A survey of minimum direct gaps in crystals of three elements

Listed below are 12 crystals of three elements together with their minimum direct gaps, as calculated with AM05 in ABINIT. The crystal structures had been relaxed beforehand with PBE. The mean atomic mass is not a result of the calculations. It follows directly from the chemical formula.

| crystal | minimum direct gap (eV) | mean atomic mass (u) |
|---|---|---|
| Pb2SeS (P4/mmm) | 0.34 | 131.4 |
| Pb2SeS (R3m) | 1.24 | 131.4 |
| Hf3SnO8 (Cmmm) | 2.65 | 65.2 |
| HfTeO4 (Cmmm) | 1.80 | 61.7 |
| GaAlAs2 (R3m) | 0.63 | 61.6 |
| Mg2TeS (P3m1) | 1.51 | 52.1 |
| SnTeO4 (Cmmm) | 1.66 | 51.7 |
| TiSnS4 (I-4m2) | 0.46 | 49.1 |
| ZrGeO3 (cubic perovskite) | 1.82 | 42.4 |
| KNbO3 (Amm2) | 3.04 | 36.0 |
| SiGeO4 (I-4) | 4.71 | 27.5 |
| ScAlN2 (P3m1) | 3.16 | 25.0 |

The minimum direct gap spans a range from 0.34 eV for Pb2SeS (P4/mmm) to 4.71 eV for SiGeO4. There is a general tendency for the minimum direct gap to be smaller where the mean atomic mass is higher. One exception is Hf3SnO8: its mean atomic mass of 65.2 u is higher than that of TiSnS4 (49.1 u), but its minimum direct gap, 2.65 eV, is larger than the 0.46 eV of TiSnS4.